## Computed change in volume per atom and distance to the site's neighbours of point defects in crystals that contain sulfur

The values of change in volume per atom and distance to the site's neighbours in the table come from PBE+D3(BJ) calculations in SIESTA 5.4.2 on 7 point defects in crystals that contain sulfur.

```
crystal     crystal structure                                           defect  change in volume (%)  mean distance to neighbours (Å)
SrLa2Se2S2                 Cc                                            25% P                   0.3                             3.17
MgHg4S5                 I-4m2                                            20% P                  −0.9                             2.54
Hg2TeS                  P-4m2  25% Br, −0.5% biaxial strain in the (001) plane                   3.7                             2.99
Zn2Cd2TeS3               P3m1                                         12.5% In                   2.8                             2.65
Sn3Se4S2                 P3m1                                         6.25% Bi                   2.1                             2.88
CsHSO4                 P2_1/c                       Rb-doped, cell of 28 atoms                  −2.6                             3.22
Ga4Te2SeS                P3m1                                           25% Sn                   0.1                             2.93
```

The table places Hg2TeS with 25% Br at the top in change in volume per atom, with 3.7 %, and Rb-doped CsHSO4 at the bottom, with −2.6 %. Sorting by the distance to the site's neighbours leaves the change in volume per atom without any clear pattern. For the 3 crystals that contain tellurium, the mean change in volume per atom is 2.2 %, while the remaining crystals average −0.3 %.